Calculated longitudinal speed of sound, elastic constant C33, volume per atom and Poisson's ratio for crystals of space group P3m1

Calculated values of longitudinal speed of sound, elastic constant C33, volume per atom and Poisson's ratio follow for 12 crystals of space group P3m1. Method: PET-OMAD-S. Program: UPET.

```
crystal	longitudinal speed of sound (km/s)	C33 (GPa)	volume per atom (Å³)	Poisson's ratio
Hf2NbCN2	6.3	429.33	11.4	0.2391
Zn3CdO4	5.3	214.56	12.8	0.3886
Ga2BAs3	5.2	174.85	19.6	0.2585
Zn2BeSeS2	5.4	153.91	18.5	0.2947
Zn3BeSeS3	5.4	153.83	18.7	0.2922
AlTlAsP	4.1	124.17	24.8	0.3114
Ga2InAs3	4.3	119.26	24.6	0.2798
BeCd2Se3	3.9	115.50	24.2	0.3504
AlIn5Sb4As2	3.7	85.97	31.4	0.3032
MgCdSeS	4.2	80.67	25.4	0.3769
BaGaSiH	4.5	60.86	20.0	0.2062
SnPbSeS	2.9	49.18	26.6	0.2344
```

Hf2NbCN2 has the highest elastic constant C33 in the table, at 429.33 GPa. SnPbSeS has the lowest, at 49.18 GPa. Crystals with a higher elastic constant C33 mostly have a smaller volume per atom. An exception: AlTlAsP has a higher elastic constant C33 than BaGaSiH (124.17 GPa, 60.86 GPa), but a larger volume per atom (24.8 Å³, 20.0 Å³).